**Electron affinity, minimum direct gap and ionisation energy for a set of films that contain oxygen**

The electron affinity, minimum direct gap and ionisation energy given here for 9 films that contain oxygen are calculated values (HSE06@PBE, GPAW). The structures used in these calculations had previously been relaxed with PBEsol.

```
crystal,crystal structure,film,electron affinity (eV),minimum direct gap (eV),ionisation energy (eV)
SiO2(0001),P3_221,12.7 Å,4.036,5.8,9.733
NbGaO4(100),C2/m,17.9 Å,3.571,5.5,8.943
Nb2O5(100),C2/m,6.4 Å,3.102,4.9,7.010
Pb3C3S2O7(010),–,"8 Å, S at the surface",3.002,3.3,6.286
Li2AlGaO4(010),C2/m,4.3 Å,2.965,3.7,6.644
YTaO4(010),P2_1/c,4.9 Å,2.757,6.1,8.839
AlHO2(001),Pa-3,11.9 Å,2.273,6.0,8.299
YAlO3(11-20),R-3c,5.3 Å,1.966,5.7,7.625
Ba2SnO4(001),–,"13 Å, Ba at the surface",1.065,4.0,5.005
```

A larger minimum direct gap is mostly accompanied by a higher ionisation energy in this table. Compared with SiO2(0001), YTaO4(010) has a larger minimum direct gap (6.1 eV against 5.8 eV) and nevertheless a lower ionisation energy (8.839 eV against 9.733 eV). A similar minimum direct gap does not imply a similar ionisation energy, as seen for SiO2(0001) (5.8 eV, 9.733 eV) and YAlO3(11-20) (5.7 eV, 7.625 eV).